For 8 crystals of three elements, we calculated the minimum direct gaps with DD-r2SCANH, running VASP. Here is what came out. All geometries come from an earlier relaxation with PBEsol. Unlike the other columns, the mean atomic mass comes straight from the formula rather than from the calculations.

```
crystal                    mean atomic mass (u)  minimum direct gap (eV)
KMnSb (P4/nmm)                            71.93                      1.7
ZnCd3Te4 (P-43m)                         114.13                      1.9
TaCu3S4 (P-43m)                           62.48                      3.6
LiHS (Pmc2_1)                             13.34                      6.0
Si3Ge3N8 (R3)                             29.59                      5.3
NaTaO3 (cubic perovskite)                 50.39                      5.1
Li3NbO4 (I-42m)                           22.22                      8.7
KTaO2 (P6_3/mmc)                          63.01                      2.3
```

None of the other crystals reaches the minimum direct gap of Li3NbO4, which is 8.7 eV, and none goes below that of KMnSb, which is 1.7 eV. Where the minimum direct gap is larger, the mean atomic mass is usually lower. Compare ZnCd3Te4 with KMnSb. The minimum direct gap is larger for ZnCd3Te4 (1.9 eV against 1.7 eV), but the mean atomic mass of ZnCd3Te4 is higher (114.13 u against 71.93 u).